Calculated volume per atom and density of crystals of three elements

We calculated the volume per atom and density of 13 crystals of three elements with r2SCAN, using the unnamed code, and the results are listed below. The mean atomic mass does not come out of the calculations but follows from the chemical formula.

\begin{tabular}{lrrrr}
\hline
crystal & structure & volume per atom (Å³) & density (g/cm³) & mean atomic mass (u) \\
\hline
ScGaO3 & I4/mcm & 11.85 & 4.6 & 32.5 \\
Sr2Ti2O5 & P4/mmm & 13.02 & 5.0 & 39.0 \\
Cu2PdO4 & I4\_1/a & 10.36 & 6.8 & 42.5 \\
InMoO4 & Cmmm & 12.03 & 6.3 & 45.8 \\
TiNb3C4 & Pm-3m & 11.00 & 7.1 & 46.8 \\
In8PN7 & Cm & 16.67 & 6.5 & 65.5 \\
SrZn3Ga & I4mm & 20.07 & 5.8 & 70.7 \\
Cd3SeS2 & Cm & 26.51 & 5.0 & 80.1 \\
Ta2Al3Ir & P6\_3/mmc & 15.25 & 11.5 & 105.8 \\
Ta4Si3Ge & Pmmm & 15.84 & 11.5 & 110.1 \\
Zn3Ag3Pb2 & Pmm2 & 20.12 & 9.6 & 116.8 \\
TlBiS2 & R-3m & 27.30 & 7.3 & 119.4 \\
La2BiSb & P4/mmm & 36.12 & 7.0 & 152.1 \\
\hline
\end{tabular}

The density of TiNb3C4 (7.1 g/cm³) is very close to that of La2BiSb (7.0 g/cm³). Their mean atomic mass, 46.8 u and 152.1 u, is clearly different. Crystals with a higher density tend to have a higher mean atomic mass as well, though not in every case. Compare Cu2PdO4 with Cd3SeS2: Cu2PdO4 has a higher density (6.8 g/cm³ versus 5.0 g/cm³), and still its mean atomic mass of 42.5 u is lower than the 80.1 u of Cd3SeS2. Cd3SeS2 is less dense than Cu2PdO4 even though its atoms are heavier. The reason is that they take up more room: 26.51 Å³ per atom against 10.36 Å³. Likewise, Ta2Al3Ir and La2BiSb do not follow the pattern. Although the density of Ta2Al3Ir (11.5 g/cm³) is higher than that of La2BiSb (7.0 g/cm³), the mean atomic mass of Ta2Al3Ir (105.8 u) is lower than that of La2BiSb (152.1 u). For La2BiSb the larger volume per atom decides the comparison. At 36.12 Å³ against 15.25 Å³ for Ta2Al3Ir, it ends up less dense than Ta2Al3Ir despite its heavier atoms. Taking only the 4 crystals that contain oxygen, the mean density comes to 5.7 g/cm³. The rest of the table gives 7.9 g/cm³.